### Calculated density of states near the Fermi level and degree of spin polarisation near the Fermi level of crystals of three elements

Using VASP with r2SCAN+rVV10, we obtained the density of states near the Fermi level and degree of spin polarisation near the Fermi level of 8 crystals of three elements, listed below. Structural relaxation was done separately, with r2SCAN.

```
crystal	DOS within 0.2 eV of the Fermi level (states/eV per atom)	degree of spin polarisation (%)
LaCoO3 (cubic perovskite)	0.8	80.88
FeCo2Pd (I4/mmm)	0.7	63.82
Ru3Pb2Se2 (R-3m)	0.5	39.21
Mn5FeSi2 (Amm2)	0.7	35.01
Al4Co2Ni (Cm)	0.4	23.79
Al4Co2Pt (Cm)	0.3	20.78
MnFePt6 (P4/mmm)	0.6	6.83
LiFeO2 (I4_1/amd)	0.1	3.84
```

- Crystals with a higher degree of spin polarisation near the Fermi level tend to have a higher density of states near the Fermi level as well.
- For Al4Co2Ni and MnFePt6 the pattern is reversed: Al4Co2Ni leads in degree of spin polarisation near the Fermi level (23.79 % against 6.83 %), yet its density of states near the Fermi level is lower (0.4 states/eV per atom against 0.6 states/eV per atom).
- LaCoO3 shows the highest density of states near the Fermi level in the table, at 0.8 states/eV per atom, while LiFeO2 shows the lowest, at 0.1 states/eV per atom.